I ran PET-OMat-S calculations in UPET for 17 crystals that contain arsenic. The table gives their volume per atom, Debye temperature, Poisson's ratio and estimated Vickers hardness.

\begin{tabular}{lrrrrr}
\hline
crystal & structure & volume per atom (Å³) & elastic Debye temperature (K) & Poisson's ratio & estimated Vickers hardness (GPa) \\
\hline
In4SbAsP2 & Pmm2 & 29.60 & 242 & 0.274 & 3.9 \\
AlIn3SbAsP2 & Pmm2 & 28.00 & 270 & 0.271 & 4.3 \\
GaIn3As2N2 & Pm & 20.72 & 281 & 0.316 & 4.8 \\
Al5InSb4As2 & Cm & 28.80 & 282 & 0.261 & 4.4 \\
Ga3InAs4 & P3m1 & 25.28 & 283 & 0.258 & 4.9 \\
Ga2In3As3P2 & Imm2 & 25.91 & 284 & 0.261 & 4.8 \\
Al2In2As3P & Pmm2 & 25.57 & 306 & 0.270 & 4.9 \\
Al2GaIn3As3P3 & P31m & 25.00 & 309 & 0.273 & 4.9 \\
GaBSbAs & Pmm2 & 21.12 & 325 & 0.269 & 6.0 \\
Ga5As4P & R3m & 23.21 & 331 & 0.238 & 6.0 \\
Al3SbAs2 & Imm2 & 25.61 & 343 & 0.254 & 5.4 \\
Al6Sb2As3P & Pm & 25.17 & 349 & 0.263 & 5.2 \\
Al5Ga2InAs6P2 & Pm & 23.53 & 362 & 0.251 & 5.9 \\
Al2Ga2SbAsP2 & C2 & 23.59 & 363 & 0.246 & 6.0 \\
Al3As2P & Cmc2\_1 & 22.58 & 424 & 0.253 & 6.4 \\
Al8As5P3 & Pm & 22.50 & 427 & 0.258 & 6.3 \\
Al5As2P3 & R3m & 21.90 & 461 & 0.258 & 6.6 \\
\hline
\end{tabular}

The Poisson's ratio of GaIn3As2N2 is the highest here, 0.316. The Poisson's ratio of Ga5As4P is the lowest, 0.238. Crystals with a higher Poisson's ratio mostly have a lower Debye temperature. It is a tendency, not a strict rule. Al8As5P3 is one case that doesn't fit. Its Poisson's ratio of 0.258 is higher than the 0.238 of Ga5As4P. Its Debye temperature of 427 K is higher than the 331 K of Ga5As4P. Another exception is Al2GaIn3As3P3 compared with Al5InSb4As2. Al2GaIn3As3P3 has the higher Poisson's ratio, at 0.273 against 0.261. Its Debye temperature is nonetheless higher, at 309 K against 282 K for Al5InSb4As2. The Poisson's ratio hardly differs between Ga2In3As3P2 and Al8As5P3 (0.261 and 0.258). The Debye temperature does: 284 K for Ga2In3As3P2, 427 K for Al8As5P3. For the 9 crystals that contain indium, I get a mean Poisson's ratio of 0.271. The remaining ones give 0.255.